The following table holds the change in volume per atom and distance to the site's neighbours of 9 antimony-doped crystals. All values come from calculations with PBE in VASP.

```
crystal     crystal structure                                                             defect  change in volume (%)  mean distance to neighbours (Å)
Mg2Cd2SeS3               Cmmm  Sb-doped, −1% biaxial strain in the (010) plane, cell of 32 atoms                   0.9                            2.850
Mg2SnPb3S6               P3m1                                         Sb-doped, cell of 36 atoms                   1.0                            3.051
Si7Ge3                   Imm2                                         Sb-doped, cell of 30 atoms                   1.3                            2.606
PdAs2                    Pa-3                                         Sb-doped, cell of 24 atoms                   1.7                            2.621
Pt3SiGe                  Cmcm                                         Sb-doped, cell of 30 atoms                   1.7                            2.696
NbSiC2                   P3m1                                         Sb-doped, cell of 36 atoms                   2.3                            2.170
ZnGeO3                    R-3                                         Sb-doped, cell of 40 atoms                   3.4                            2.060
ZrHfGe2O8                 I-4                                         Sb-doped, cell of 24 atoms                   3.8                            2.025
MgZnSiO4                 Imma                                         Sb-doped, cell of 28 atoms                   6.4                            2.013
```

Sb-doped Mg2SnPb3S6 has the largest distance to the site's neighbours in the table (3.051 Å), and Sb-doped MgZnSiO4 has the smallest distance to the site's neighbours (2.013 Å). In most cases a larger change in volume per atom comes with a smaller distance to the site's neighbours. A comparison of Sb-doped Pt3SiGe and Sb-doped Si7Ge3 runs against this tendency. Sb-doped Pt3SiGe has the larger change in volume per atom of the two (1.7 % against 1.3 %), while its distance to the site's neighbours (2.696 Å) is larger than that of Sb-doped Si7Ge3 (2.606 Å).